Table of band gap, surface energy, electron affinity and ionisation energy for films that contain tellurium

So far I have finished 14 films that contain tellurium. The table shows their band gap, surface energy, electron affinity and ionisation energy, all calculated with PBEsol in GPAW 26.7.0.

```
crystal            crystal structure    film  band gap (eV)  surface energy (J/m²)  electron affinity (eV)  ionisation energy (eV)
Sn2Sb2Te4Se(010)                  Cm   6.1 Å           0.50                  0.173                   3.760                     4.3
ZnTe(11-20)                 wurtzite   4.3 Å           2.76                  0.271                   2.872                     5.6
Zn2CdTe2Se(11-20)               P3m1   4.3 Å           2.27                  0.224                   3.283                     5.5
Pb3TeSe2(010)                 P2_1/m   8.8 Å           0.89                  0.350                   3.872                     4.8
AlCuTe2(11-20)                  P3m1   4.2 Å           1.76                  0.296                   3.471                     5.2
Ge3TeSeS(010)                     Cm   5.9 Å           0.51                  0.433                   4.269                     4.8
Pb6TeSe2S3(100)                 C2/m  12.8 Å           0.82                  0.372                   3.711                     4.5
Sc2Sb2Te5Se(010)                  Cm   6.0 Å           0.36                  0.575                   4.594                     5.0
BiSbTe2S(010)                     Cm   4.2 Å           1.20                  0.256                   3.691                     4.9
TlMo3Te3(0001)                P6_3/m   9.1 Å           0.17                  0.920                   4.376                     4.5
ZnCd2Te2S(11-20)                P3m1   6.5 Å           1.58                  0.319                   3.827                     5.4
ZnCd2Te3(010)                   Imm2  20.2 Å           1.11                  0.289                   4.041                     5.1
HgTe(11-20)                 wurtzite   9.2 Å           0.89                  0.150                   4.167                     5.1
Cd5TeSe2S2(100)                 Imm2   6.4 Å           1.58                  0.371                   4.074                     5.7
```

Broadly, a crystal with a larger electron affinity has a smaller band gap in these results. I note an exception in Cd5TeSe2S2(100) compared with Pb6TeSe2S3(100): its electron affinity is larger (4.074 eV versus 3.711 eV), while its band gap is larger (1.58 eV versus 0.82 eV). I also found HgTe(11-20) and Sn2Sb2Te4Se(010) to go against the trend. The electron affinity of HgTe(11-20) is larger, at 4.167 eV compared with 3.760 eV for Sn2Sb2Te4Se(010), but its band gap is larger, at 0.89 eV against 0.50 eV.